For 15 crystals that contain germanium, the volume per atom and density of states near the Fermi level given below were calculated with PBE using VASP 6.6.1.

| crystal | structure | volume per atom (Å³) | DOS within 0.2 eV of the Fermi level (states/eV per atom) |
|---|---|---|---|
| Si5GePb2 | Cmm2 | 25.4 | 0.07 |
| Ru2SiGe | P4/mmm | 13.3 | 0.17 |
| Si3GeC2 | I-4m2 | 13.4 | 0.20 |
| Pd6Si2Ge | P-62m | 14.8 | 0.24 |
| TiTa2Si4Ge2 | C2 | 15.1 | 0.26 |
| MgAg4Ge | P-6m2 | 18.1 | 0.29 |
| Pt4Si3Ge3 | P-6m2 | 17.3 | 0.36 |
| AuPdGe2 | Pmn2_1 | 18.1 | 0.41 |
| TaRuGe | P4/nmm | 16.2 | 0.48 |
| TiTaSiGe | Pmmm | 15.9 | 0.49 |
| PtGe | CsCl type | 16.2 | 0.50 |
| Ni2Ir2SiGe | P-6m2 | 12.8 | 0.52 |
| Co5Si3Ge2 | P4/mmm | 11.5 | 0.60 |
| LaCo2SiGe | I4mm | 16.7 | 0.84 |
| TiGe2 | I4/mmm | 16.4 | 0.92 |

Among these crystals, Si5GePb2 has the lowest density of states near the Fermi level, 0.07 states/eV per atom, while that of TiGe2 is highest, 0.92 states/eV per atom. The volume per atom and the density of states near the Fermi level vary here without a clear connection. With volumes per atom of 16.2 Å³ and 16.4 Å³, TaRuGe and TiGe2 are almost equal in this respect. Their densities of states near the Fermi level, 0.48 states/eV per atom and 0.92 states/eV per atom, are not.